Listed below are the Fermi velocity and density of states near the Fermi level of 16 crystals that contain nickel, each of them calculated at the LDA level with Elk. Structural relaxation had been performed earlier with PBEsol, and the resulting crystal structures were used as they were.

| crystal | structure | mean Fermi velocity (×10⁵ m/s) | DOS within 0.2 eV of the Fermi level (states/eV per atom) |
|---|---|---|---|
| Ta2Ni | antifluorite | 3.23 | 1.2 |
| ThNi2 | P6/mmm | 2.93 | 1.1 |
| NiGe | NiAs type | 7.05 | 0.5 |
| VNiSi | half-Heusler | 1.45 | 1.4 |
| ZrTiNi2 | Heusler | 3.12 | 1.3 |
| NiCuAgSn | F-43m | 8.39 | 0.4 |
| NiW2 | fluorite | 3.67 | 1.2 |
| Al2NiCu | P4/mmm | 9.48 | 0.2 |
| TiNiSb | half-Heusler | 2.29 | 1.2 |
| NbNiSi | half-Heusler | 3.14 | 0.9 |
| Ti2Ni | antifluorite | 2.02 | 1.8 |
| Al2NiPt | P4/mmm | 7.65 | 0.4 |
| Fe3Ni | Cu3Au type | 2.43 | 2.1 |
| LaNi2Si | R-3m | 4.26 | 0.7 |
| NiSi2 | fluorite | 6.79 | 0.3 |
| NiAs | NiAs type | 5.77 | 0.6 |

The highest Fermi velocity in the table is found for Al2NiCu, namely 9.48 ×10⁵ m/s, and the lowest for VNiSi, namely 1.45 ×10⁵ m/s. Looking across the table, the Fermi velocity is mostly lower where the density of states near the Fermi level is higher, even if this does not hold for every pair of crystals. Ta2Ni runs against this tendency: its density of states near the Fermi level of 1.2 states/eV per atom is higher than that of ThNi2 (1.1 states/eV per atom), yet its Fermi velocity, 3.23 ×10⁵ m/s, is higher than the 2.93 ×10⁵ m/s found for ThNi2. Taken as a group, the 3 crystals that contain titanium show a mean Fermi velocity of 2.48 ×10⁵ m/s, compared with 5.10 ×10⁵ m/s for the others.